**The maximum gap near the Fermi level and outward shift of the neighbours of fluorine vacancies**

Here we collect 14 fluorine vacancies and list their maximum gap near the Fermi level and outward shift of the neighbours. All values were calculated with PBE, using the unnamed plane-wave code.

| crystal | crystal structure | defect | max. gap near the Fermi level (eV) | mean outward shift of neighbours (Å) |
|---|---|---|---|---|
| CsTlSnF6 | P3m1 | F vacancy (1-fold site), cell of 26 atoms | 2.337 | -0.266 |
| LuYSe2F2 | R-3m | F vacancy, cell of 23 atoms | 1.791 | -0.261 |
| NaSb3F10 | P6_3 | F vacancy (site 2 of 4), cell of 27 atoms | 2.456 | -0.219 |
| BeF2 | P3_121 | F vacancy, cell of 26 atoms | 5.023 | -0.154 |
| SrCa2F6 | I4/mmm | F vacancy (10-fold site), cell of 35 atoms | 5.410 | -0.002 |
| CaClF | P6_3/mmc | F vacancy, cell of 23 atoms | 4.292 | 0.003 |
| MgF2 | rutile | F vacancy, cell of 23 atoms | 4.747 | 0.011 |
| CaF2 | fluorite | F vacancy, cell of 23 atoms | 5.336 | 0.017 |
| CsHgF3 | P4/mmm | F vacancy (site 1 of 2), +2% biaxial strain in the (001) plane, cell of 29 atoms | 0.557 | 0.020 |
| LiF | rock salt | F vacancy, cell of 31 atoms | 5.768 | 0.039 |
| ZnF2 | P4_2/mnm | F vacancy, cell of 23 atoms | 2.846 | 0.066 |
| Y2P3H6F3 | P321 | F vacancy, cell of 41 atoms | 1.700 | 0.071 |
| RbBe2BO3F2 | R32 | F vacancy, cell of 35 atoms | 4.553 | 0.082 |
| Li2TiF6 | P4_2/mnm | F vacancy (site 2 of 2), cell of 35 atoms | 4.569 | 0.296 |

For this set of crystals, maximum gap near the Fermi level and outward shift of the neighbours appear to be unrelated.